We compute the effective electron mass and minimum direct gap of 13 sheets that contain selenium with PBEsol, using GPAW, and collect the results in the table.

<table>
<tr><th>crystal</th><th>electron mass (mₑ)</th><th>minimum direct gap (eV)</th></tr>
<tr><td>Ge5SnSe3O3</td><td>1.52</td><td>1.712</td></tr>
<tr><td>P2Se3</td><td>0.88</td><td>1.960</td></tr>
<tr><td>WMoSe3S</td><td>0.49</td><td>1.541</td></tr>
<tr><td>Al4Te2SeS</td><td>0.44</td><td>1.187</td></tr>
<tr><td>AlGaIn2Te2Se2</td><td>0.18</td><td>1.190</td></tr>
<tr><td>AgBiP2Se6</td><td>0.17</td><td>1.454</td></tr>
<tr><td>CdBiSe2Cl</td><td>0.17</td><td>0.768</td></tr>
<tr><td>AlGaTl2Te2Se2</td><td>0.16</td><td>0.789</td></tr>
<tr><td>Bi2Sb2Te2SeS3</td><td>0.16</td><td>0.800</td></tr>
<tr><td>Ge5SnTe3Se3</td><td>0.11</td><td>0.717</td></tr>
<tr><td>SrBiSe2F</td><td>0.11</td><td>0.689</td></tr>
<tr><td>BiAs3Te3Se3</td><td>0.09</td><td>0.812</td></tr>
<tr><td>BiAs5Te7Se2</td><td>0.09</td><td>0.590</td></tr>
</table>

P2Se3 shows the largest minimum direct gap in the table (1.960 eV), while BiAs5Te7Se2 shows the smallest (0.590 eV). A larger minimum direct gap tends to go with a larger effective electron mass in this set. An exception is BiAs3Te3Se3, whose minimum direct gap of 0.812 eV is larger than that of CdBiSe2Cl (0.768 eV), while its effective electron mass, 0.09 mₑ, is smaller than that of CdBiSe2Cl, 0.17 mₑ. Averaged over the 7 crystals that contain tellurium, the minimum direct gap comes to 0.869 eV, against 1.354 eV for the rest.